This table gives calculated values of the band gaps for 8 crystals that contain sulfur. The calculations used LDA and were carried out in GPAW. Prior to these calculations, the structures were relaxed with PBEsol. Unlike the other quantities, the mean atomic mass is determined by the formula alone and was not calculated.

| crystal | structure | mean atomic mass (u) | band gap (eV) |
|---|---|---|---|
| Pb8Te7S | Pmmm | 161.43 | 0.425 |
| Hg4Se3S | Cm | 133.92 | 0.000 |
| VTl3S4 | I-43m | 99.04 | 1.812 |
| AlAuTeS | I2_12_12_1 | 95.90 | 0.189 |
| Co3PtGeS2 | R-3m | 72.66 | 0.000 |
| ZnCu2SnSe3S | P1 | 72.52 | 0.000 |
| Co3Sn2S2 | R-3m | 68.33 | 0.000 |
| Mg4HgSe4S | R3m | 64.58 | 0.665 |

No evident connection between the band gap and the mean atomic mass can be discerned in these data.

It is well established that LDA usually underestimates band gaps relative to measurement.